We look at 9 oxygen interstitials in crystals that contain oxygen. The table gives their maximum shift of a host atom and defect formation energy. The values were calculated in SevenNet with SevenNet-l3i5.

```
crystal    crystal structure                            defect  max. shift of a host atom (Å)  defect formation energy (eV)
Si3GeO8                 P2/m  O interstitial, cell of 49 atoms                          0.428                         4.105
TeO2                P4_32_12  O interstitial, cell of 25 atoms                          0.319                         2.736
ZrHf2TiO8              P-42m  O interstitial, cell of 25 atoms                          0.665                         2.304
LuTaO4                  P2/c  O interstitial, cell of 25 atoms                          0.566                         1.920
BaSnP2O8                C2/m  O interstitial, cell of 37 atoms                          1.043                         1.900
MgCdSn2O6                 R3  O interstitial, cell of 41 atoms                          0.758                         1.806
InGaZnO4                Imma  O interstitial, cell of 29 atoms                          0.800                         1.685
BaSrTi2O6                 Cm  O interstitial, cell of 31 atoms                          0.796                         1.399
LiTi2O4               spinel  O interstitial, cell of 29 atoms                          1.071                        -0.869
```

The O interstitial in LiTi2O4 has the largest maximum shift of a host atom in the table, 1.071 Å. The smallest maximum shift of a host atom belongs to the O interstitial in TeO2, with 0.319 Å. There is a trend. A higher defect formation energy tends to go with a smaller maximum shift of a host atom. Not every pair follows the trend. Take the O interstitial in BaSnP2O8 and the O interstitial in BaSrTi2O6, with a defect formation energy of 1.900 eV and 1.399 eV. The maximum shift of a host atom values are 1.043 Å and 0.796 Å. So the maximum shift of a host atom of the O interstitial in BaSnP2O8 is larger, against the trend. A similar defect formation energy does not mean a similar maximum shift of a host atom. The O interstitial in LuTaO4 and the O interstitial in BaSnP2O8 show this. Their defect formation energy values are 1.920 eV and 1.900 eV. Their maximum shift of a host atom values are 0.566 Å and 1.043 Å. We treat neutral defects only. Atoms are exchanged with the pure elements, and the energies are given on that basis.